## Calculated c-axis lattice thermal conductivity at 300 K and lattice parameter a of crystals with the wurtzite structure

We calculated the c-axis lattice thermal conductivity at 300 K and lattice parameter a of 6 crystals with the wurtzite structure with PBEsol, using GPAW. The values are collected below.

| crystal | c-axis lattice thermal conductivity at 300 K (W/(m K)) | a (Å) |
|---|---|---|
| ZnTe | 18.3 | 4.2691 |
| MgSe | 18.4 | 4.2200 |
| ZnSe | 16.4 | 3.9740 |
| BeTe | 64.8 | 3.9512 |
| ZnS | 42.5 | 3.7808 |
| ZnO | 54.8 | 3.2318 |

- There is a general tendency for the lattice parameter a to be smaller in crystals where the c-axis lattice thermal conductivity at 300 K is higher.
- ZnTe goes against this tendency. Its c-axis lattice thermal conductivity at 300 K is higher than that of ZnSe (18.3 W/(m K) against 16.4 W/(m K)), yet its lattice parameter a is larger (4.2691 Å against 3.9740 Å).
- At the two ends of the c-axis lattice thermal conductivity at 300 K range are BeTe, with 64.8 W/(m K), and ZnSe, with 16.4 W/(m K).